Point defects in crystals that contain sulfur: substitution energy and distance to the site's neighbours

Below are the calculated substitution energy and distance to the site's neighbours of 16 point defects in crystals that contain sulfur. The calculations used PET-OMat-S as implemented in UPET.

| crystal | crystal structure | defect | substitution energy (eV) | mean distance to neighbours (Å) |
|---|---|---|---|---|
| Li3BS3 | Pnma | Si-doped, cell of 28 atoms | 0.7 | 2.14 |
| Cu2ZnSnS4 | I-4 | Co-doped, cell of 32 atoms | 1.1 | 2.28 |
| AgGaS2 | I-42d | Zn-doped, cell of 32 atoms | 0.4 | 2.35 |
| ZnIn2S4 | spinel | Li-doped, cell of 28 atoms | −0.4 | 2.46 |
| PdS2 | Pa-3 | Cl-doped, cell of 24 atoms | 0.4 | 2.53 |
| MgZnSeS | P3m1 | Sb-doped, cell of 48 atoms | 2.5 | 2.57 |
| ZnCd3Se2S2 | P3m1 | Mg-doped, cell of 32 atoms | −1.4 | 2.58 |
| Cd2HgTe2S | P3m1 | As-doped, cell of 24 atoms | 0.8 | 2.60 |
| GaInS3 | R32 | Sn-doped, cell of 30 atoms | 0.6 | 2.63 |
| WS2 | – | Br-doped, sheet, cell of 36 atoms | 1.2 | 2.64 |
| Sn2SeS3 | Imm2 | As-doped, cell of 24 atoms | 1.4 | 2.72 |
| GeSeS | – | Cl-doped, sheet, cell of 36 atoms | −1.2 | 2.73 |
| Li2S | Immm | Br-doped, +3.6% biaxial strain in the (110) plane, cell of 24 atoms | 1.4 | 2.74 |
| Mn2SeS | R-3m | Sb-doped, cell of 28 atoms | 1.2 | 2.74 |
| ZnS | zinc blende | Pb-doped, cell of 32 atoms | 1.7 | 2.77 |
| Bi4SeS | P-3m1 | Te-doped, cell of 36 atoms | 0.2 | 3.14 |

In this table, substitution energy and distance to the site's neighbours show no clear relation to each other. Of all the entries, Te-doped Bi4SeS reaches the largest distance to the site's neighbours and Si-doped Li3BS3 the smallest, with 3.14 Å and 2.14 Å respectively. The mean distance to the site's neighbours is 2.75 Å for the 6 crystals that contain selenium and 2.51 Å for all other entries.